For this exercise I calculated the formation energy, mean nearest-neighbour distance and density of states near the Fermi level of 11 crystals that contain cobalt with PBEsol, running VASP, and collected the results in the table below. Calculations of this kind do not tell us whether all of these crystals can be made, and some of them exist only on paper.

```
crystal,formation energy (eV/atom),mean nearest-neighbour distance (Å),DOS within 0.2 eV of the Fermi level (states/eV per atom)
AlCo2Si2 (P-3m1),-0.6246,2.27,0.29
CoWSi2Ge2 (P4/mmm),-0.1311,2.51,0.31
Co3Cu (Cmmm),0.1235,2.46,1.12
KYCo2O6 (P4/mmm),-1.6795,2.00,0.68
Co7Rh (Amm2),0.0290,2.43,1.02
Al3CoCu3 (Imm2),-0.2124,2.48,0.40
Ti2CoCu (Pm),-0.2283,2.53,0.96
LaCoPdSi2 (I-4m2),-0.8295,2.55,0.60
FeCo2Sn3 (Cmmm),-0.1086,2.60,1.05
Co3Pd2 (R-3m),0.1010,2.52,0.99
Mn2FeCoGe2 (P-6m2),-0.1897,2.37,0.73
```

Crystals with a higher formation energy mostly have a higher density of states near the Fermi level as well. Not every pair fits. The density of states near the Fermi level of CoWSi2Ge2 is lower than that of KYCo2O6 (0.31 states/eV per atom against 0.68 states/eV per atom), although the formation energy of CoWSi2Ge2 is higher (-0.1311 eV/atom against -1.6795 eV/atom). Co3Pd2 and FeCo2Sn3 likewise go against the trend. I get 0.1010 eV/atom and -0.1086 eV/atom for the formation energy of Co3Pd2 and FeCo2Sn3, so Co3Pd2 has the higher formation energy. Its density of states near the Fermi level, however, is lower: 0.99 states/eV per atom for Co3Pd2 and 1.05 states/eV per atom for FeCo2Sn3.